We have now calculated the maximum shift of a host atom, gap between filled and empty levels, maximum atomic spin moment and outward shift of the neighbours for 7 aluminium vacancies in crystals that contain phosphorus, using r2SCAN in VASP, and the results are collected in the table.

| crystal | crystal structure | defect | max. shift of a host atom (Å) | gap between filled and empty levels (eV) | max. spin moment of an atom (μB) | mean outward shift of neighbours (Å) |
|---|---|---|---|---|---|---|
| AlIn2PN2 | Cm | Al vacancy (next to 1 N), cell of 35 atoms | 0.632 | 0.046 | 0.589 | 0.27 |
| Al4As3P | P-43m | Al vacancy, cell of 31 atoms | 0.170 | 0.171 | 0.314 | -0.01 |
| Al5AsP4 | Imm2 | Al vacancy (next to 1 As and 3 P), cell of 29 atoms | 0.101 | 0.211 | 0.310 | 0.01 |
| Al2AsP | R3m | Al vacancy (next to 1 As and 3 P), cell of 27 atoms | 0.185 | 0.291 | 0.302 | 0.06 |
| Al5GaP6 | Cm | Al vacancy (site 3 of 5), cell of 35 atoms | 0.035 | 0.308 | 0.297 | 0.01 |
| Al4Sb2AsP | R3m | Al vacancy (next to 1 P and 3 Sb), cell of 31 atoms | 0.296 | 0.000 | 0.252 | -0.20 |
| Al2In2AsP3 | R3m | Al vacancy (next to 3 As and 1 P), cell of 31 atoms | 0.348 | 0.000 | 0.150 | 0.04 |

Where the gap between filled and empty levels is larger, the maximum shift of a host atom is usually smaller. The trend does not hold for the Al vacancy in AlIn2PN2 compared with the Al vacancy in Al4Sb2AsP. With 0.046 eV against 0.000 eV, the Al vacancy in AlIn2PN2 has the larger gap between filled and empty levels, but its maximum shift of a host atom of 0.632 Å is larger than that of the Al vacancy in Al4Sb2AsP, which is 0.296 Å.